Crystals of space group P2_1/c: calculated band gap on the k-point mesh and volume per atom

Here we compare 16 crystals of space group P2_1/c in terms of their band gap on the k-point mesh and volume per atom. The values were computed with PBE+U, using VASP. Gaps under 0.1 eV are given as zero.

| crystal | gap on the k-point mesh (eV) | volume per atom (Å³) |
|---|---|---|
| Rb2Co2Ag4O5 | 0.85 | 22.03 |
| Rb2K4Cr2O7 | 2.29 | 19.78 |
| Rb2K2Cr2O5 | 0.40 | 18.77 |
| Ba2Sr2Mn2O7 | 2.16 | 15.81 |
| MnS2O6 | 0.58 | 14.98 |
| Sr2GdMoO6 | 1.31 | 14.59 |
| TiMnCo2F10 | 1.64 | 14.23 |
| Sr2FeWO6 | 2.42 | 13.25 |
| La2NiRuO6 | 0.00 | 12.57 |
| V2Cu6O7 | 0.00 | 12.55 |
| Mn3P2O8 | 3.29 | 12.55 |
| Sm2TiMnO6 | 2.04 | 12.47 |
| Fe2CoBiO6 | 0.70 | 12.16 |
| V2Ni2AgO8 | 0.17 | 12.01 |
| Ti2NiP2O10 | 3.07 | 11.89 |
| Lu2MnPtO6 | 1.64 | 11.81 |

The volume per atom spans a range from 11.81 Å³ for Lu2MnPtO6 to 22.03 Å³ for Rb2Co2Ag4O5. The band gap on the k-point mesh does not follow the volume per atom in any recognisable way across this set. A useful split is between the 3 crystals that contain rubidium and the others. The mean volume per atom is 20.19 Å³ for the former and 13.14 Å³ for the latter.